Listed: gap between filled and empty levels, distance to the site's neighbours and maximum atomic spin moment of 7 point defects in crystals that contain lead. All values were calculated with rev-vdW-DF2 in VASP.

\begin{tabular}{lrrrrr}
\hline
crystal & crystal structure & defect & gap between filled and empty levels (eV) & mean distance to neighbours (Å) & max. spin moment of an atom (μB) \\
\hline
PbC2O4 & P-1 & N-doped, cell of 28 atoms & 0.57 & 1.3079 & 0.263 \\
PbHClO & Pnma & Sb-doped, cell of 32 atoms & 0.52 & 2.2148 & 0.325 \\
SnPb3O4 & P4mm & Cu-doped, cell of 32 atoms & 0.40 & 1.9831 & 0.514 \\
PbO & P4/nmm & Ga-doped, cell of 32 atoms & 0.35 & 2.0194 & 0.222 \\
CdPb2I6 & P3m1 & Ag-doped, cell of 36 atoms & 0.00 & 3.0141 & 0.157 \\
ZnPb2O3 & P4mm & 12.5\% In & 0.00 & 2.2302 & 0.236 \\
HgPbS2 & R3m & Cu-doped, cell of 28 atoms & 0.00 & 2.3163 & 0.230 \\
\hline
\end{tabular}

Maximum atomic spin moment: maximum for Cu-doped SnPb3O4 (0.514 μB), minimum for Ag-doped CdPb2I6 (0.157 μB). A larger gap between filled and empty levels tends to go with a larger maximum atomic spin moment, though not in every case. Against the tendency, the maximum atomic spin moment of N-doped PbC2O4 is smaller than that of Cu-doped SnPb3O4 (0.263 μB against 0.514 μB), although N-doped PbC2O4 has the larger gap between filled and empty levels (0.57 eV against 0.40 eV).